### Calculated densities of states near the Fermi level of crystals that contain silicon

For 8 crystals that contain silicon I ran LDA calculations in VASP. The table shows the resulting densities of states near the Fermi level. The crystal structures come from a prior PBEsol relaxation. I didn't compute the mean atomic mass. It is simply worked out from the formula.

```
crystal            DOS within 0.2 eV of the Fermi level (states/eV per atom)  mean atomic mass (u)
WSiO5 (Amm2)                                                            0.15                 41.70
PtIrSiGe (P2_1/m)                                                       0.15                122.00
Si3C (P3m1)                                                             0.25                 24.07
TiNbSi4 (F222)                                                          0.26                 42.19
AlCu6Si (Pmm2)                                                          0.26                 54.54
Cu4SiGeSb4 (Amm2)                                                       0.45                 84.19
ZrSi2SnC2 (P3m1)                                                        0.56                 48.35
NbMnSi2 (P2_1)                                                          0.77                 51.00
```

In this set, the density of states near the Fermi level and the mean atomic mass don't seem to be connected in any obvious way.